# Films with (11-20) faces: electron affinity, ionisation energy and band gap

The table below lists electron affinity, ionisation energy and band gap for 10 films with (11-20) faces, all calculated at the PBE level with GPAW. Before these calculations, all structures were relaxed with r2SCAN.

| crystal | crystal structure | film | electron affinity (eV) | ionisation energy (eV) | band gap (eV) |
|---|---|---|---|---|---|
| CsSbF6(11-20) | R-3 | 11.3 Å | 3.9 | 9.4 | 5.50 |
| PbSbAsO6(11-20) | P312 | 10.4 Å | 4.3 | 6.8 | 2.57 |
| MgCdSeS(11-20) | P3m1 | 8.3 Å | 4.0 | 6.3 | 2.35 |
| ZnCdSe2(11-20) | P3m1 | 6.2 Å | 3.9 | 5.8 | 1.98 |
| MgHgTeSe(11-20) | R3m | 4.4 Å | 3.4 | 5.6 | 2.22 |
| Al3AsPN(11-20) | P3m1 | 3.7 Å | 3.7 | 5.3 | 1.65 |
| Cd2PI(11-20) | P3m1 | 6.5 Å | 3.8 | 5.3 | 1.45 |
| SiGe3(11-20) | R3m | 4.0 Å, H-capped | 2.6 | 4.8 | 2.20 |
| SiGe(11-20) | P-6m2 | 7.8 Å, H-capped | 3.3 | 4.8 | 1.50 |
| HfSiC2(11-20) | R3m | 9.8 Å | 2.9 | 3.7 | 0.80 |

Crystals with a higher ionisation energy mostly have a larger electron affinity as well, though not in every case. The trend does not hold for CsSbF6(11-20) and MgCdSeS(11-20). Although CsSbF6(11-20) has the higher ionisation energy (9.4 eV against 6.3 eV), its electron affinity is smaller: 3.9 eV against 4.0 eV.

For the rest of the table the mean electron affinity is 3.9 eV, whereas the 3 crystals that contain silicon average 2.9 eV. The largest electron affinity in the table belongs to PbSbAsO6(11-20), at 4.3 eV, and the smallest to SiGe3(11-20), at 2.6 eV.